**Results for crystals of space group I4/mmm: degree of spin polarisation near the Fermi level, net spin moment per atom and Fermi velocity**

We calculated the degree of spin polarisation near the Fermi level, net spin moment per atom and Fermi velocity of 8 crystals of space group I4/mmm with PBE, using FLEUR MaX-R8.1. The values are collected below. All calculations start from structures relaxed with PBEsol. The mean atomic mass is not a calculated result. It follows from the formula.

```
crystal  degree of spin polarisation (%)  net moment per atom (μB)  mean atomic mass (u)  mean Fermi velocity (×10⁵ m/s)
Fe2PdPt                             44.9                      1.63                 103.3                           4.537
Co                                  76.5                      1.69                  58.9                           3.684
VPt3                                30.0                      0.14                 159.0                           3.157
VPd3                                26.8                      0.11                  92.6                           2.966
TaAl2Co                             17.2                      0.12                  73.5                           2.729
Ni2Pd                               76.6                      0.56                  74.6                           2.691
Mn3Sn                               67.7                      0.25                  70.9                           2.665
TiCo3                               59.2                      0.73                  56.2                           2.179
```

The net spin moment per atom and the degree of spin polarisation near the Fermi level tend to rise together: where the net spin moment per atom is larger, the degree of spin polarisation near the Fermi level is usually higher. Fe2PdPt goes against this tendency. Its net spin moment per atom is larger than that of Ni2Pd (1.63 μB against 0.56 μB), yet its degree of spin polarisation near the Fermi level is lower (44.9 % against 76.6 %). Ni2Pd has the highest degree of spin polarisation near the Fermi level, at 76.6 %. TaAl2Co has the lowest, at 17.2 %.